**Band gaps across crystals of space group Cm**

For 9 crystals of space group Cm, we calculated the band gaps. The calculations used PBEsol and were carried out in SIESTA. The atomic positions and cells come from an earlier relaxation with PBE. The mean atomic mass needs no simulation. Each formula determines it.

| crystal | band gap (eV) | mean atomic mass (u) |
|---|---|---|
| Nb3Co3Ni5 | 0.0 | 68 |
| Al2CuPt | 0.0 | 78 |
| LuZrAu2Pt2 | 0.0 | 175 |
| Al3Cu4AgPt2 | 0.0 | 83 |
| Ge2TeS | 0.7 | 76 |
| La4S5O | 2.0 | 73 |
| In2SiGeO7 | 2.1 | 40 |
| Ga2SiGeO7 | 2.3 | 32 |
| Al2SiGeO7 | 3.3 | 24 |

- Look down the table, and a pattern appears. A higher mean atomic mass generally goes with a smaller band gap.
- The tendency does not hold for Ge2TeS and Nb3Co3Ni5. Of the two, Ge2TeS has the higher mean atomic mass, at 76 u compared with 68 u. But its band gap of 0.7 eV is larger than the 0.0 eV of Nb3Co3Ni5.
- Split the table in two. The 4 crystals that contain oxygen average 2.4 eV in band gap, and the remaining ones average 0.1 eV.